17 films with (11-20) faces that contain tellurium were calculated with PBE in VASP. The table gives their minimum direct gap, ionisation energy and electron affinity. All geometries come from a prior relaxation with PBEsol.

| crystal | crystal structure | film | minimum direct gap (eV) | ionisation energy (eV) | electron affinity (eV) |
|---|---|---|---|---|---|
| CdHgTeS(11-20) | – | 9 Å, S at the surface | 0.6 | 5.40 | 4.8 |
| Hg2TeS(11-20) | R3m | 6.6 Å | 0.8 | 5.18 | 4.4 |
| Cd2TeSe(11-20) | R3m | 11.1 Å | 1.2 | 5.37 | 4.1 |
| Cd3TeSeS(11-20) | P3m1 | 8.7 Å | 1.4 | 5.54 | 4.1 |
| GeSnTeS(11-20) | R3m | 6.2 Å | 0.5 | 4.45 | 4.1 |
| HgCdTe2(11-20) | – | 9 Å, Te at the surface | 1.0 | 5.05 | 4.1 |
| Ge2SnTe2Se(11-20) | P3m1 | 8.4 Å | 0.7 | 4.55 | 4.0 |
| Cd2TeS(11-20) | P3m1 | 8.7 Å | 1.6 | 5.54 | 3.9 |
| LiScTe2(11-20) | R3m | 4.6 Å | 1.7 | 5.59 | 3.9 |
| Zn2Cd2Te3Se(11-20) | – | 9 Å, Se at the surface | 1.5 | 5.36 | 3.9 |
| SnPbTeSe(11-20) | R3m | 8.8 Å | 0.8 | 4.54 | 3.8 |
| ZnCdTeSe(11-20) | P3m1 | 6.4 Å | 1.9 | 5.58 | 3.7 |
| GePb4Te4Se(11-20) | R3m | 4.4 Å | 1.0 | 4.64 | 3.7 |
| AlInTeC(11-20) | R3m | 3.9 Å | 1.5 | 5.04 | 3.6 |
| SnPb4TeSe4(11-20) | R3m | 4.3 Å | 1.3 | 4.59 | 3.3 |
| AlAgTe2(11-20) | P3m1 | 4.4 Å | 2.4 | 5.55 | 3.3 |
| ZnTe(11-20) | wurtzite | 8.6 Å | 2.2 | 5.32 | 3.2 |

The minimum direct gap and the ionisation energy tend to increase together across the table. SnPb4TeSe4(11-20) and CdHgTeS(11-20) go against this: SnPb4TeSe4(11-20) has the larger minimum direct gap (1.3 eV against 0.6 eV), yet its ionisation energy is lower, 4.59 eV against 5.40 eV. Another case is ZnTe(11-20) against Cd3TeSeS(11-20). The minimum direct gap is 2.2 eV for ZnTe(11-20) and 1.4 eV for Cd3TeSeS(11-20), so ZnTe(11-20) has the larger minimum direct gap. Its ionisation energy, however, is lower, at 5.32 eV compared with 5.54 eV for Cd3TeSeS(11-20). LiScTe2(11-20) has the highest ionisation energy in the table, 5.59 eV, and GeSnTeS(11-20) the lowest, 4.45 eV. For the remaining entries the mean ionisation energy is 5.32 eV, against 4.53 eV for the 4 that contain tin.